**The heat capacity at 300 K, bulk modulus and linear thermal expansion coefficient at 300 K of crystals of space group R-3m**

Using UPET and PET-OMAD-S, I worked out the heat capacity at 300 K, bulk modulus and linear thermal expansion coefficient at 300 K of 15 crystals of space group R-3m. The results are gathered in the table.

```
crystal  isobaric heat capacity at 300 K (J/(K·mol of atoms))  bulk modulus (GPa)  linear thermal expansion at 300 K (×10⁻⁶/K)
K4ZnP2                                                     25                  18                                           28
BaZn                                                       25                  23                                           22
Sb                                                         25                  38                                           11
RbLuS2                                                     24                  42                                           19
RbScSe2                                                    25                  42                                           18
RbYS2                                                      24                  44                                           17
AlNi                                                       23                 137                                           14
Al2PN                                                      21                 158                                           12
Pd                                                         24                 197                                           11
InAlN2                                                     20                 200                                           12
ScGaN2                                                     20                 219                                            9
Ta2AlB6                                                    17                 239                                            7
GaAlN2                                                     19                 253                                            8
TaNb2B6                                                    17                 258                                            8
TaV2B6                                                     16                 262                                            5
```

Crystals with a higher heat capacity at 300 K mostly turn out to have a lower bulk modulus. The rule does not hold for Pd compared with AlNi. Its heat capacity at 300 K is higher (24 J/(K·mol of atoms) versus 23 J/(K·mol of atoms)), but its bulk modulus is higher (197 GPa versus 137 GPa). The 3 crystals that contain boron average 253 GPa in bulk modulus. The remaining ones average 114 GPa.